**Table of germanium vacancies with computed maximum shift of a host atom and outward shift of the neighbours**

The table below lists maximum shift of a host atom and outward shift of the neighbours for 12 germanium vacancies, all calculated with PBEsol in the unnamed plane-wave code.

| crystal | crystal structure | defect | max. shift of a host atom (Å) | mean outward shift of neighbours (Å) |
|---|---|---|---|---|
| Si2Ge9C | P3m1 | Ge vacancy (site 2 of 9), cell of 47 atoms | 0.67 | -0.4 |
| Si2Ge | C2/m | Ge vacancy (next to 3 Ge and 1 Si), cell of 71 atoms | 0.42 | -0.3 |
| SiGe4SnN8 | I-4 | Ge vacancy, cell of 27 atoms | 0.30 | 0.1 |
| Si2GeN4 | Pm | Ge vacancy (site 1 of 2), cell of 41 atoms | 0.13 | 0.0 |
| Ru4Si3Ge | R3 | Ge vacancy, cell of 31 atoms | 0.13 | -0.1 |
| Ti2Pt2SiGe | R3m | Ge vacancy, cell of 23 atoms | 0.06 | 0.0 |
| Ge3As4 | P31c | Ge vacancy (site 2 of 2), cell of 27 atoms | 2.23 | -0.6 |
| SiGe9 | R3m | Ge vacancy (site 5 of 9), cell of 39 atoms | 0.69 | -0.4 |
| Si5Ge7 | C2 | Ge vacancy (next to 2 Ge and 2 Si), cell of 35 atoms | 0.68 | -0.4 |
| Si3Ge11 | Cm | Ge vacancy (site 1 of 11), cell of 41 atoms | 0.41 | -0.4 |
| SiGe6Sn5 | P31m | Ge vacancy (site 1 of 3), cell of 35 atoms | 0.63 | -0.3 |
| Si4Ge | C2 | Ge vacancy, cell of 29 atoms | 0.52 | -0.4 |

On the whole, a crystal with a larger maximum shift of a host atom usually has a smaller outward shift of the neighbours. The tendency does not hold for the Ge vacancy in SiGe6Sn5 compared with the Ge vacancy in Si3Ge11. Although the maximum shift of a host atom of the Ge vacancy in SiGe6Sn5 is larger, at 0.63 Å against 0.41 Å, its outward shift of the neighbours of -0.3 Å is larger than the -0.4 Å of the Ge vacancy in Si3Ge11. For the maximum shift of a host atom, the extremes are the Ge vacancy in Ge3As4 (2.23 Å) and the Ge vacancy in Ti2Pt2SiGe (0.06 Å).